### Notes on single layers: minimum direct gap and mean nearest-neighbour distance

Calculations with PBE in VASP 6.6.1 give the minimum direct gap and mean nearest-neighbour distance of 9 single layers. The table collects the results.

| crystal | minimum direct gap (eV) | mean nearest-neighbour distance (Å) |
|---|---|---|
| CuAgI2 | 1.7 | 2.7075 |
| HfPtSe3S | 0.8 | 2.5270 |
| Ca2SnSe6O | 1.6 | 2.4598 |
| Pt4Te2SeS5 | 1.0 | 2.4524 |
| NbIrS4 | 0.4 | 2.4223 |
| Al4Se3S | 2.2 | 2.4178 |
| Re2MoSeS5 | 0.5 | 2.3935 |
| SrSnO2 | 1.0 | 2.3470 |
| Hg6Si2O7 | 2.2 | 1.8331 |

In this table, the minimum direct gap and the mean nearest-neighbour distance show no clear relation. The 5 crystals that contain sulfur have a mean minimum direct gap of 1.0 eV. For the others, the mean is 1.6 eV.